**Films with (10-10) faces, with calculated minimum direct gap, electron affinity and ionisation energy**

For 15 films with (10-10) faces, the minimum direct gap, electron affinity and ionisation energy were calculated with SCAN in VASP 6.6.1 and collected in the table below. The geometries used here came from an earlier relaxation with PBE.

| crystal | crystal structure | film | minimum direct gap (eV) | electron affinity (eV) | ionisation energy (eV) |
|---|---|---|---|---|---|
| LiZnSb(10-10) | P6_3mc | 15.5 Å | 0.7 | 4.0 | 4.3 |
| Pb4SeS3(10-10) | R-3m | 6.2 Å | 0.5 | 4.3 | 4.8 |
| Cd2TeSe(10-10) | – | 8 Å, Te at the surface | 1.2 | 4.1 | 5.3 |
| InP(10-10) | wurtzite | 14.6 Å | 1.1 | 4.2 | 5.4 |
| CdTe(10-10) | – | 12 Å, Te at the surface | 1.4 | 4.1 | 5.5 |
| Cd6Te5Se(10-10) | P31m | 20.8 Å | 1.2 | 4.3 | 5.6 |
| Cd3Te2Se(10-10) | – | 12 Å, Se at the surface | 1.3 | 4.4 | 5.8 |
| AlN(10-10) | wurtzite | 10.8 Å | 3.1 | 2.8 | 5.9 |
| GaN(10-10) | wurtzite | 11.2 Å | 1.7 | 4.2 | 5.9 |
| CdSe(10-10) | – | 8 Å, Se at the surface | 1.6 | 4.3 | 6.0 |
| HgSe(10-10) | P3_221 | 12.4 Å | 1.6 | 4.4 | 6.0 |
| ZnS(10-10) | P6_3mc | 16.7 Å | 2.2 | 3.9 | 6.1 |
| Mg6Te2SeS3(10-10) | P31m | 19.2 Å | 2.9 | 3.3 | 6.2 |
| Cd2SeS(10-10) | – | 8 Å, S at the surface | 1.8 | 4.4 | 6.2 |
| CdS(10-10) | wurtzite | 18.2 Å | 1.6 | 4.6 | 6.2 |

Crystals with a larger minimum direct gap tended to have a higher ionisation energy as well. Not every crystal followed this tendency. AlN(10-10), with a minimum direct gap of 3.1 eV, had a larger minimum direct gap than CdS(10-10) (1.6 eV), yet its ionisation energy of 5.9 eV was lower than the 6.2 eV of CdS(10-10).